The surface energy and density of states near the Fermi level given here for 9 films with (001) faces were obtained by calculation, using LDA as implemented in GPAW 26.7.0.

| crystal | crystal structure | film | surface energy (J/m²) | DOS within 0.2 eV of the Fermi level (states/eV per atom) |
|---|---|---|---|---|
| CoB(001) | Pnma | 5.8 Å | 3.76 | 0.82 |
| Ru(001) | fcc | 5.6 Å | 3.70 | 1.65 |
| Co2C(001) | Pnnm | 7.1 Å | 3.45 | 1.45 |
| Co3Cu2(001) | Immm | 18.2 Å | 3.32 | 1.18 |
| HfSi(001) | Pnma | 5.2 Å | 2.67 | 0.90 |
| MoSi2(001) | I4/mmm | 11.7 Å | 2.67 | 0.35 |
| MgAg2(001) | Immm | 13.3 Å | 1.42 | 0.29 |
| PtSn4(001) | Ccce | 9.6 Å | 0.87 | 0.60 |
| CuS2(001) | Pa-3 | 8.6 Å | 0.43 | 0.55 |

The density of states near the Fermi level ranges from 0.29 states/eV per atom for MgAg2(001) to 1.65 states/eV per atom for Ru(001). As a general tendency, the surface energy is higher where the density of states near the Fermi level is higher.

Not every pair follows the trend. Co2C(001), whose density of states near the Fermi level is higher than that of CoB(001) (1.45 states/eV per atom versus 0.82 states/eV per atom), has a surface energy of 3.45 J/m², which is lower than the 3.76 J/m² found for CoB(001). Likewise, PtSn4(001) has a higher density of states near the Fermi level than MoSi2(001) (0.60 states/eV per atom and 0.35 states/eV per atom), yet the surface energy of PtSn4(001) (0.87 J/m²) is lower than the surface energy of MoSi2(001) (2.67 J/m²). Averaged over the 3 crystals that contain cobalt, the density of states near the Fermi level is 1.15 states/eV per atom. For the remaining crystals the mean is 0.72 states/eV per atom.